This table reports the minimum direct gap and static permittivity of 6 crystals of space group P6_3/m, calculated with PBEsol using VASP.

| crystal | minimum direct gap (eV) | static relative permittivity |
|---|---|---|
| ScCl3 | 3.087 | 6.4 |
| AcBr3 | 3.971 | 8.5 |
| YCl3 | 3.983 | 9.1 |
| LaCl3 | 4.053 | 9.2 |
| LaBr3 | 3.221 | 9.6 |
| ScH3O3 | 4.334 | 19.0 |

There is a general tendency for the minimum direct gap to be larger where the static permittivity is higher. An exception is LaBr3: its static permittivity (9.6) is higher than that of YCl3 (9.1), yet its minimum direct gap, 3.221 eV, is smaller than that of YCl3 (3.983 eV). In ScCl3 3.087 eV, YCl3 3.983 eV, LaCl3 4.053 eV, only one element changes, moving down its group, and the minimum direct gap goes up with each step.